Calculated values of formation energy, minimum optical phonon frequency, mean nearest-neighbour distance and maximum zone-centre phonon frequency without LO shift for 12 crystals of four elements are given below. All runs used PET-OMAD-S in UPET.

| crystal | structure | formation energy (eV/atom) | min. optical phonon at Γ (cm⁻¹) | mean nearest-neighbour distance (Å) | max. phonon at Γ, no LO shift (cm⁻¹) |
|---|---|---|---|---|---|
| Si3Ge4Sn2C | Imm2 | 0.26 | 27.43 | 2.352 | 499.75 |
| HfSi2SnC2 | Imm2 | -0.01 | -57.99 | 2.107 | 851.13 |
| AlIn2BiP2 | P3m1 | -0.12 | 23.40 | 2.520 | 399.90 |
| TiTaW2Mo4 | P4/mmm | -0.13 | 115.76 | 2.723 | 277.69 |
| Ga4SbAs2P3 | Cm | -0.15 | 37.35 | 2.409 | 366.19 |
| NbV2WGe8 | Pmmm | -0.20 | 110.15 | 2.649 | 272.18 |
| InCuTeS | R3m | -0.27 | 33.12 | 2.415 | 269.06 |
| TaNbCu6Se8 | P-42m | -0.49 | 36.13 | 2.430 | 308.96 |
| BaGaCuP2 | I-4m2 | -0.62 | 64.55 | 2.600 | 298.81 |
| ZrTi2NbSi8 | Amm2 | -0.66 | 151.34 | 2.509 | 449.75 |
| Sc2InBN4 | P3m1 | -0.79 | -311.55 | 1.901 | 1189.48 |
| Al3Ga2BN6 | P3m1 | -0.99 | 94.41 | 1.819 | 1118.92 |

In most cases, a crystal with a larger mean nearest-neighbour distance showed a lower maximum zone-centre phonon frequency without LO shift. Against this tendency, the maximum zone-centre phonon frequency without LO shift of AlIn2BiP2 (399.90 cm⁻¹) was higher than that of InCuTeS (269.06 cm⁻¹), even though AlIn2BiP2 had the larger mean nearest-neighbour distance (2.520 Å against 2.415 Å). The comparison of ZrTi2NbSi8 with Ga4SbAs2P3 likewise gave an exception. With 2.509 Å, ZrTi2NbSi8 had the larger mean nearest-neighbour distance (2.409 Å for Ga4SbAs2P3), but its maximum zone-centre phonon frequency without LO shift (449.75 cm⁻¹) was higher than that of Ga4SbAs2P3 (366.19 cm⁻¹). TiTaW2Mo4 came out with the largest mean nearest-neighbour distance (2.723 Å), while Al3Ga2BN6 had the smallest mean nearest-neighbour distance (1.819 Å). The phonon table listed an imaginary mode as a negative frequency. Such a mode meant that the structure was not stable in this form.